Here we compare 10 crystals of space group R3m by their Young's modulus, minimum optical phonon frequency, density and elastic constant C13. All values come from calculations with PBE in SIESTA.

| crystal | Young's modulus (GPa) | min. optical phonon at Γ (cm⁻¹) | density (g/cm³) | C13 (GPa) |
|---|---|---|---|---|
| Al2AsP | 108.1 | 90 | 3.0 | 36 |
| ZnSiSb2 | 47.5 | 47 | 4.8 | 25 |
| ZnCuO2 | 72.2 | 78 | 5.5 | 105 |
| MgZnO2 | 115.4 | 132 | 4.1 | 74 |
| ZnCuSe2 | 44.8 | 49 | 5.2 | 39 |
| Al2SbAs | 83.9 | 60 | 3.8 | 28 |
| VNiF | 70.7 | 105 | 6.2 | 24 |
| AlGaSbP | 91.2 | 69 | 4.1 | 28 |
| TiSiC2 | 178.2 | 165 | 3.5 | 92 |
| ScZnInO4 | 120.9 | 81 | 5.2 | 98 |

When we move to crystals whose Young's modulus is higher, the minimum optical phonon frequency mostly becomes higher too. AlGaSbP runs against this tendency: its Young's modulus is higher than that of VNiF (91.2 GPa against 70.7 GPa), yet its minimum optical phonon frequency is lower (69 cm⁻¹ against 105 cm⁻¹).